## Calculated outward shift of the neighbours and defect formation energy for point defects in crystals that contain silicon

For 20 point defects in crystals that contain silicon, PET-MAD-S 1.6 calculations in UPET 0.3.1 yield the outward shift of the neighbours and defect formation energy shown in the table.

```
crystal,crystal structure,defect,mean outward shift of neighbours (Å),defect formation energy (eV)
Ti5Si3C,P6_3/mcm,"C-on-Si antisite, cell of 36 atoms",-0.1,1.9
NiSi,P2_13,"Si-on-Ni antisite, cell of 32 atoms",0.1,2.7
Sr5Si2Se,P4/mmm,"Se-on-Si antisite, cell of 32 atoms",0.1,-4.1
SiSn,Imm2,"Si vacancy (site 1 of 3), cell of 29 atoms",-0.3,2.1
Si5C,Imm2,"C vacancy, cell of 29 atoms",-0.1,2.4
Cr3Si,Pm-3n,"Si-on-Cr antisite, cell of 32 atoms",0.0,0.7
SiGe6Sn,P3m1,"Ge-on-Si antisite, cell of 32 atoms",0.0,-0.1
SiGe3,Imm2,"Si-on-Ge antisite (next to 2 Ge and 2 Si), cell of 32 atoms",0.0,-0.1
Ti3PtSi4,Pm,"Pt vacancy, cell of 31 atoms",-0.2,1.7
PtSi,Pnma,"Pt vacancy, cell of 31 atoms",-0.1,2.0
Ti2CoNiSi8,Cmmm,"Si-on-Ti antisite, cell of 24 atoms",0.0,3.6
Si3Sn,Cmcm,"Si-on-Sn antisite, cell of 32 atoms",-0.2,0.3
BeSiN2,I-42d,"Be-on-Si antisite, cell of 32 atoms",0.0,4.7
Si3GeSn2C4,Cm,"Ge-on-Si antisite (next to 2 C), cell of 30 atoms",0.1,0.8
Si3Ge3N8,Cc,"Si-on-Ge antisite (site 2 of 3), cell of 28 atoms",-0.1,-2.5
ZrPt4MoSi6,Pm,"Pt vacancy (site 1 of 4), cell of 23 atoms",0.0,3.0
PtIrSiGe,Pmc2_1,"Ir-on-Si antisite, cell of 32 atoms",0.1,2.8
TiSi2C3,P3m1,"Si vacancy (site 1 of 4), cell of 47 atoms",0.3,6.7
Si3Ge,R3m,"Si-on-Ge antisite (site 1 of 2), cell of 32 atoms",0.0,0.0
Si13Ge,Cm,"Ge-on-Si antisite (site 1 of 13), cell of 42 atoms",0.0,0.0
```

- These results do not tie the outward shift of the neighbours to the defect formation energy in any consistent way.
- For the 4 crystals that contain titanium, the defect formation energy averages 3.5 eV. The rest average 0.9 eV.
- The Si vacancy in TiSi2C3 has the highest defect formation energy in the table, at 6.7 eV, and the Se-on-Si antisite in Sr5Si2Se the lowest, at -4.1 eV.